Here are 8 point defects in crystals that contain tellurium. For each I give the gap between filled and empty levels and maximum atomic spin moment as I calculated them at the HSE06 level with the unnamed plane-wave code. I should mention that the geometries were relaxed beforehand with PBEsol.

```
crystal     crystal structure                                                     defect  gap between filled and empty levels (eV)  max. spin moment of an atom (μB)
GaInTe2                     –                          Hg-doped, sheet, cell of 36 atoms                                     0.273                              0.07
Ge2BiSbTe5                 Cm                           F interstitial, cell of 37 atoms                                     0.141                              0.14
GeBi2Te4                    –  Bi-on-Te antisite (next to 3 Ge), sheet, cell of 28 atoms                                     0.214                              0.16
GeTe2O6                P2_1/c                                  P-doped, cell of 36 atoms                                     2.071                              0.41
CsRbIn2Te4                 C2                                  P-doped, cell of 32 atoms                                     0.934                              0.41
KInTe2                 I4/mcm                                 Ti-doped, cell of 32 atoms                                     1.538                              0.88
Fe2TeSO8F2                 C2                           O interstitial, cell of 29 atoms                                     3.400                              4.06
MnZnAl4Te8                 C2                          Li interstitial, cell of 29 atoms                                     0.104                              4.33
```

Of all the crystals here, the O interstitial in Fe2TeSO8F2 has the largest gap between filled and empty levels, 3.400 eV, and the Li interstitial in MnZnAl4Te8 the smallest gap between filled and empty levels, 0.104 eV. I can't find any clear relation between gap between filled and empty levels and maximum atomic spin moment in this table.